Results for crystals that contain barium: effective electron mass and minimum direct gap

The table below lists the effective electron mass and minimum direct gap of 8 crystals that contain barium, calculated with r2SCAN in GPAW.

```
crystal	electron mass (mₑ)	minimum direct gap (eV)
BaGe2O5 (P-1)	0.33	3.0
KBaTiNbO6 (F-43m)	0.52	2.0
Ba3Zr2TiO9 (P4/mmm)	0.77	2.4
KBaNbSnO6 (F-43m)	0.37	3.8
BaSrZrPbO6 (F-43m)	0.38	3.1
BaMgCl2F2 (Cm)	0.92	5.7
Ba4Zr3TiO12 (P4/mmm)	0.78	2.4
BaSrHfSnO6 (P4/mmm)	0.39	2.9
```

BaMgCl2F2 came out with the largest effective electron mass, 0.92 mₑ, while BaGe2O5 had the smallest effective electron mass, 0.33 mₑ. The effective electron mass did not follow the minimum direct gap in any clear way here. Taking only the 3 crystals that contain titanium gave a mean effective electron mass of 0.69 mₑ. The other crystals averaged 0.48 mₑ.